This page lists the elastic constant C13, volume per atom and bulk modulus of 8 crystals of two elements. I calculated all values with CHGNet 0.3.0 in the chgnet package.

| crystal | structure | C13 (GPa) | volume per atom (Å³) | bulk modulus (GPa) |
|---|---|---|---|---|
| WN | WC type | 310 | 10.402 | 340 |
| HfO2 | P4_2/mnm | 166 | 12.722 | 216 |
| HfO2 | rutile | 166 | 12.721 | 216 |
| TaAu | P4/mmm | 174 | 17.702 | 182 |
| TaSi2 | P6_222 | 114 | 14.665 | 144 |
| WSi2 | P6_222 | 99 | 13.608 | 132 |
| In2O3 | R-3c | 83 | 13.257 | 118 |
| GeO2 | P4_12_12 | 10 | 15.183 | 20 |

Bulk modulus ranges from 20 GPa for GeO2 up to 340 GPa for WN. As a rule, the higher the elastic constant C13, the higher the bulk modulus, although the trend is not strict. TaAu does not fit the trend. Compared with HfO2 (P4_2/mnm), its elastic constant C13 is higher (174 GPa against 166 GPa), while its bulk modulus is lower (182 GPa against 216 GPa).